# Computed minimum direct gaps of crystals that contain gallium

This table gives the minimum direct gaps of 11 crystals that contain gallium. The values come from GLLB-SC calculations run in GPAW. These calculations start from structures relaxed with PBEsol. The mean atomic mass was taken from the formula, not from the calculations.

<table>
<tr><th>crystal</th><th>structure</th><th>mean atomic mass (u)</th><th>minimum direct gap (eV)</th></tr>
<tr><td>AlGa3Sb4</td><td>P-43m</td><td>90</td><td>0.72</td></tr>
<tr><td>AlGaSbAs</td><td>Pmm2</td><td>73</td><td>0.70</td></tr>
<tr><td>Al2GaInSbAs3</td><td>P2_1</td><td>73</td><td>1.42</td></tr>
<tr><td>Ga2InSbP2</td><td>I-4m2</td><td>73</td><td>0.55</td></tr>
<tr><td>Ga2AsP</td><td>Cm</td><td>61</td><td>1.65</td></tr>
<tr><td>Ga3P2N</td><td>Cc</td><td>48</td><td>1.97</td></tr>
<tr><td>YGa2N3</td><td>Cm</td><td>45</td><td>2.54</td></tr>
<tr><td>AlGa3P4</td><td>Amm2</td><td>45</td><td>2.65</td></tr>
<tr><td>Al3GaAsP3</td><td>Cm</td><td>40</td><td>2.79</td></tr>
<tr><td>Y2ScAlGaN5</td><td>Cm</td><td>39</td><td>3.04</td></tr>
<tr><td>Ga2O3</td><td>R-3c</td><td>37</td><td>5.05</td></tr>
</table>

The largest value of the minimum direct gap is 5.05 eV, for Ga2O3. The smallest is 0.55 eV, for Ga2InSbP2. In most cases, the crystal with the larger minimum direct gap has the lower mean atomic mass. Some pairs break this pattern. AlGa3Sb4 and Ga2InSbP2 form an exception. The minimum direct gap of AlGa3Sb4 is 0.72 eV, against 0.55 eV for Ga2InSbP2. The mean atomic mass of AlGa3Sb4 is 90 u, which is higher than the 73 u of Ga2InSbP2. The mean minimum direct gap is 0.85 eV for the 4 crystals that contain antimony. It is 2.81 eV for the remaining crystals.